## Crystals that contain copper: effective electron mass and band gap

This covers 10 crystals that contain copper. For each one the table gives effective electron mass and band gap, calculated with PBE+D3(BJ) in Quantum ESPRESSO.

| crystal | structure | electron mass (mₑ) | band gap (eV) |
|---|---|---|---|
| AlCuF4 | Cmmm | 0.66 | 0.6 |
| CuAuO4F2 | C2 | 0.91 | 0.5 |
| Al2Cu2Bi2S3Cl8 | P6_3/m | 0.51 | 1.2 |
| Li2CuBr2Cl | P3m1 | 0.36 | 2.2 |
| AlCuBr4 | Cmmm | 0.30 | 0.4 |
| CuH4C5SN3 | P2_1 | 6.22 | 1.3 |
| CuSO3 | P2_1/m | 0.54 | 0.5 |
| AlCuCl4 | Cmmm | 0.41 | 1.2 |
| CuPH2O2 | C2/m | 0.92 | 1.1 |
| Na2CuBr2Cl | P3m1 | 0.31 | 1.6 |

- I see no clear link between band gap and effective electron mass in this table.
- Of all these crystals, Li2CuBr2Cl has the largest band gap and AlCuBr4 the smallest. The values are 2.2 eV and 0.4 eV.
- The 4 crystals that contain chlorine have a mean band gap of 1.6 eV. The others average 0.7 eV.
- The band gap shows no steady trend in the series AlCuF4 0.6 eV, AlCuCl4 1.2 eV, AlCuBr4 0.4 eV, where only one element changes down a group.